**Table of work function and density of states near the Fermi level for films that contain gallium**

Below are 11 films that contain gallium. Their work function and density of states near the Fermi level were computed at the PW91 level with VASP 6.6.1. The geometries used here come from an earlier relaxation with PBE.

```
crystal          crystal structure                     film  work function (eV)  DOS within 0.2 eV of the Fermi level (states/eV per atom)
GaSn(100)                        –  11 Å, Sn at the surface               4.073                                                       0.50
Ga2GeSn(100)                     –  11 Å, Ge at the surface               4.246                                                       0.49
ZnAl4Ga4Pt(010)                  –  12 Å, Al at the surface               3.946                                                       0.39
La3Ga(111)              Cu3Au type                   14.3 Å               2.991                                                       1.30
Sc2Ta2GaAs(110)               F222                   11.4 Å               3.652                                                       0.62
GaW4S8(001)                  F-43m                    9.8 Å               4.671                                                       0.36
ZnGa4PtGe4(010)                  –  12 Å, Ge at the surface               4.682                                                       0.43
Ga2SiSn(100)                     –  11 Å, Si at the surface               4.402                                                       0.49
ZnGa4PtSi4(010)                  –  12 Å, Si at the surface               4.541                                                       0.39
Ga2SnPb(100)                     –  11 Å, Pb at the surface               3.932                                                       0.56
ZnGa8Pt(010)                     –  12 Å, Ga at the surface               4.062                                                       0.39
```

There is a general trend between the density of states near the Fermi level and the work function. It is not strict, but a higher density of states near the Fermi level mostly means a smaller work function. An exception to the trend: Ga2SiSn(100) has a higher density of states near the Fermi level than ZnAl4Ga4Pt(010) (0.49 states/eV per atom against 0.39 states/eV per atom), but a larger work function (4.402 eV against 3.946 eV). The highest density of states near the Fermi level in the table belongs to La3Ga(111), at 1.30 states/eV per atom. The lowest belongs to GaW4S8(001), at 0.36 states/eV per atom.